For this part of the work we calculated the minimum direct gap and formation energy of 14 crystals that contain copper, using r2SCAN as implemented in VASP 6.6.1, and the results are collected in the table below.

| crystal | minimum direct gap (eV) | formation energy (eV/atom) |
|---|---|---|
| LaCuSeO (P4/nmm) | 1.873 | −2.262 |
| ScCuS2 (P3m1) | 1.765 | −1.507 |
| GaInCu2O4 (Imm2) | 0.945 | −1.415 |
| Cs2K3CuTeO2 (P-4m2) | 1.129 | −1.186 |
| NaCuO2 (Cmc2_1) | 1.700 | −1.113 |
| Mg2AlCuSe4 (I-42m) | 1.956 | −1.101 |
| NaCu2Br3 (Cmcm) | 1.887 | −0.860 |
| Al3CuAs2Se2 (P-4m2) | 1.395 | −0.686 |
| Al2CuAuSe4 (I-4) | 1.062 | −0.662 |
| ZnCu2SiSe3S (P1) | 1.342 | −0.540 |
| ZnCu2GeSe2S2 (Fmm2) | 0.400 | −0.496 |
| NbCu3Se4 (I-42m) | 0.512 | −0.463 |
| GaCuSe2 (R-3m) | 0.834 | −0.303 |
| RbCuSe (half-Heusler) | 0.156 | −0.118 |

There is a general tendency for the formation energy to be lower where the minimum direct gap is larger, even if not every crystal follows it. Against this trend, NaCu2Br3 combines a larger minimum direct gap than GaInCu2O4 (1.887 eV versus 0.945 eV) with a formation energy that is higher (−0.860 eV/atom versus −1.415 eV/atom).

With a minimum direct gap of 1.956 eV against 1.765 eV for ScCuS2, Mg2AlCuSe4 too has the larger minimum direct gap of its pair, and yet its formation energy, at −1.101 eV/atom, is higher than the −1.507 eV/atom found for ScCuS2. Among these crystals, Mg2AlCuSe4 has the largest minimum direct gap, at 1.956 eV, while RbCuSe has the smallest, at 0.156 eV. LaCuSeO and NaCu2Br3 have almost the same minimum direct gap (1.873 eV and 1.887 eV), yet their formation energy differs clearly, at −2.262 eV/atom and −0.860 eV/atom.